# Crystals of space group R3: elastic constant C12, density, mean nearest-neighbour distance and Young's modulus

We report here the elastic constant C12, density, mean nearest-neighbour distance and Young's modulus of 9 crystals of space group R3. Each value comes from a SevenNet-0 calculation run in SevenNet.

| crystal | C12 (GPa) | density (g/cm³) | mean nearest-neighbour distance (Å) | Young's modulus (GPa) |
|---|---|---|---|---|
| Sc2GaInS6 | 65 | 3.68 | 2.5165 | 66.56 |
| Sc2GaInO6 | 144 | 5.22 | 2.0391 | 176.46 |
| Mg2HfSiO6 | 139 | 5.66 | 1.8989 | 209.48 |
| Sc2GaInSe6 | 54 | 5.06 | 2.6562 | 41.54 |
| Si4GeSn3 | 41 | 4.67 | 2.5151 | 40.75 |
| CsTlPb2F6 | 29 | 6.37 | 2.5104 | 25.86 |
| Lu2ScAlO6 | 148 | 7.35 | 2.0155 | 201.23 |
| Lu3ScAl2Ga2O12 | 153 | 7.27 | 1.9719 | 196.48 |
| Co3IrSi4 | 155 | 8.56 | 2.3353 | 189.19 |

There is a general tendency for the Young's modulus to be higher in crystals whose elastic constant C12 is higher. An exception is found in Co3IrSi4 and Mg2HfSiO6. The elastic constant C12 is 155 GPa for Co3IrSi4 and 139 GPa for Mg2HfSiO6, so Co3IrSi4 has the higher elastic constant C12, while its Young's modulus, 189.19 GPa, is lower than that of Mg2HfSiO6, 209.48 GPa. The series Sc2GaInO6 144 GPa, Sc2GaInS6 65 GPa, Sc2GaInSe6 54 GPa replaces one element by the next one down the same group, and the elastic constant C12 decreases with every step.